## Overview of band gaps for crystals that contain chlorine

This page gives calculated band gaps for 12 crystals that contain chlorine. The calculations were done in GPAW at the LDA level. The crystal structures had been relaxed with r2SCAN+rVV10 before these calculations. The mean atomic mass is not a calculated result. It follows directly from the formula.

```
crystal	mean atomic mass (u)	band gap (eV)
BaPbNCl (Pmm2)	98	0.0
BaPbAsCl (Pmm2)	114	0.0
GeICl (Pnma)	78	2.3
PtIClO8 (R3)	44	0.3
SnICl (Pnma)	94	2.3
NbTl3P2Cl2 (Fmm2)	105	0.8
SiHCl2 (P2_1/c)	25	4.4
IrTe6Cl3 (R-3c)	106	1.0
NbIn3P2Cl2 (Fmm2)	71	0.0
FeCoPCl (Pmm2)	45	0.0
NaCl (Cmcm)	29	4.3
PbICl (Pnma)	123	2.6
```

The 3 crystals that contain phosphorus have a mean band gap of 0.3 eV, the others one of 1.9 eV. We see no clear connection between the mean atomic mass and the band gap here.